**Calculated minimum direct gaps of crystals that contain tantalum**

The table lists minimum direct gaps for 13 crystals that contain tantalum, calculated with HSE06@PBE in GPAW 26.7.0. The geometries come from an earlier PBE relaxation. The mean atomic mass is taken from the formula rather than computed.

```
crystal             mean atomic mass (u)  minimum direct gap (eV)
K6TaNbO16 (C2)                      31.9                     5.33
Li2TaNbO6 (Amm2)                    38.4                     5.40
Sr2TaAlO6 (Fm-3m)                   47.9                     5.44
KLiTa2O6 (Cmmm)                     50.4                     4.07
MgTa2O6 (P4_2/mnm)                  53.6                     4.71
Sr2TaInO6 (P4/mmm)                  56.7                     4.23
NaLiTa2O4 (P-3m1)                   57.0                     2.49
Sr2TaSbO6 (I4/m)                    57.4                     2.98
Ta2ZnO6 (P4_2/mnm)                  58.1                     4.71
TaAg2SbO6 (R-3)                     61.4                     3.45
LaTaO4 (P-4m2)                      64.0                     4.49
KLaTaBiO6 (P4mm)                    66.4                     3.00
Ba2TaBiS6 (Fm-3m)                   85.7                     2.18
```

Crystals whose mean atomic mass is higher tend to have a smaller minimum direct gap. Compared with NaLiTa2O4, LaTaO4 has a higher mean atomic mass (64.0 u, 57.0 u) and still a larger minimum direct gap (4.49 eV, 2.49 eV).

Of all entries, Sr2TaAlO6 has the largest minimum direct gap, at 5.44 eV, and Ba2TaBiS6 the smallest, at 2.18 eV. Sr2TaInO6 and NaLiTa2O4 have nearly the same mean atomic mass (56.7 u, 57.0 u) but clearly different minimum direct gaps (4.23 eV, 2.49 eV).